The rows hold 7 crystals of four elements. Their volume per atom and density are calculated values, obtained with PET-MAD-S 1.6+D3(BJ) in UPET 0.3.1. Mean atomic mass comes from the formula alone, not from the calculations.

```json
[
  {"crystal": "CaLiAlF6", "structure": "P312", "volume per atom (Å³)": 11.4, "mean atomic mass (u)": 21, "density (g/cm³)": 3.03},
  {"crystal": "Cs2CdPbCl6", "structure": "P4/mmm", "volume per atom (Å³)": 32.3, "mean atomic mass (u)": 80, "density (g/cm³)": 4.10},
  {"crystal": "BaZrSi3O9", "structure": "P-6c2", "volume per atom (Å³)": 14.2, "mean atomic mass (u)": 33, "density (g/cm³)": 3.82},
  {"crystal": "WMoTeSe3", "structure": "P3m1", "volume per atom (Å³)": 21.8, "mean atomic mass (u)": 107, "density (g/cm³)": 8.18},
  {"crystal": "AlB7P2N6", "structure": "Cm", "volume per atom (Å³)": 10.9, "mean atomic mass (u)": 16, "density (g/cm³)": 2.37},
  {"crystal": "Sb6Te4Se4S", "structure": "Cm", "volume per atom (Å³)": 29.4, "mean atomic mass (u)": 106, "density (g/cm³)": 5.98},
  {"crystal": "La4HfTi3O14", "structure": "R-3m", "volume per atom (Å³)": 13.1, "mean atomic mass (u)": 50, "density (g/cm³)": 6.36}
]
```

The volume per atom ranges from 10.9 Å³ for AlB7P2N6 to 32.3 Å³ for Cs2CdPbCl6. Mean atomic mass and volume per atom go together, as a rule. A higher mean atomic mass mostly comes with a larger volume per atom. WMoTeSe3 and Cs2CdPbCl6 go against this. WMoTeSe3 has the higher mean atomic mass (107 u against 80 u) but the smaller volume per atom (21.8 Å³ against 32.3 Å³).

Not every crystal here is known to be makeable. Calculations of this kind cannot tell, and some exist only on paper.